For 7 crystals of space group P-4m2 that contain oxygen, the mean nearest-neighbour distance, minimum direct gap and density were calculated in GPAW at the r2SCAN level and are listed below. Mean atomic masses were derived from the formulas, not obtained from the calculations.

| crystal | mean nearest-neighbour distance (Å) | mean atomic mass (u) | minimum direct gap (eV) | density (g/cm³) |
|---|---|---|---|---|
| LaTaO4 | 2.16 | 64.0 | 3.109 | 8.458 |
| LaNbO4 | 2.15 | 49.3 | 2.463 | 6.496 |
| YTaO4 | 2.09 | 55.6 | 3.312 | 8.121 |
| ZrHfO4 | 2.06 | 55.6 | 4.946 | 8.273 |
| ScTaO4 | 2.01 | 48.3 | 3.411 | 7.623 |
| ScNbO4 | 2.00 | 33.6 | 2.622 | 5.302 |
| HfTiO4 | 1.98 | 48.4 | 2.835 | 7.683 |

As a general tendency, a larger mean nearest-neighbour distance goes with a higher mean atomic mass in this table. Against the tendency, LaNbO4 shows a larger mean nearest-neighbour distance than ZrHfO4 (2.15 Å vs. 2.06 Å), while its mean atomic mass is lower (49.3 u vs. 55.6 u). Each step in ScTaO4 2.01 Å, YTaO4 2.09 Å, LaTaO4 2.16 Å swaps one element for a heavier member of the same group, and each step raises the mean nearest-neighbour distance.